What follows is a table of 11 films with (001) faces together with their electron affinity, ionisation energy and minimum direct gap, each value calculated with HSE06@PBE in GPAW. The geometries entering the workflow had already been relaxed using r2SCAN, not the method of the property calculations.

```
crystal      crystal structure                    film  electron affinity (eV)  ionisation energy (eV)  minimum direct gap (eV)
BaWO4(001)              I4_1/a                   6.3 Å                   1.488                    7.94                     6.45
BiPO4(001)                Cmcm                  10.8 Å                   2.911                    8.28                     5.43
BaO(001)             rock salt                   8.2 Å                   0.996                    4.25                     3.34
MgO(001)                     –  8 Å, Mg at the surface                   1.345                    6.51                     5.16
YN(001)              rock salt                  12.3 Å                   2.575                    3.93                     1.36
BaMoS4(001)             I4_1/a                   8.1 Å                   3.973                    6.37                     2.40
Li4HN(001)              I4_1/a                   9.8 Å                   1.324                    3.22                     2.10
SiGeO4(001)             P2_1/c                   7.0 Å                   3.564                    8.45                     4.88
CaZnF4(001)             I4_1/a                   8.2 Å                   2.753                   10.27                     7.52
SiO2(001)                 C2/c                   3.4 Å                   2.991                    9.73                     6.87
HfSnO4(001)             P2_1/m                  13.6 Å                   4.030                    7.88                     3.85
```

- Among all entries, CaZnF4(001) shows the highest ionisation energy and Li4HN(001) the lowest ionisation energy, with values of 10.27 eV and 3.22 eV respectively.
- In general, a larger minimum direct gap goes along with a higher ionisation energy in these crystals, with some exceptions.
- The comparison between BaWO4(001) and SiGeO4(001) departs from this pattern, since BaWO4(001) has the larger minimum direct gap, 6.45 eV against 4.88 eV, while its ionisation energy is lower, 7.94 eV against 8.45 eV.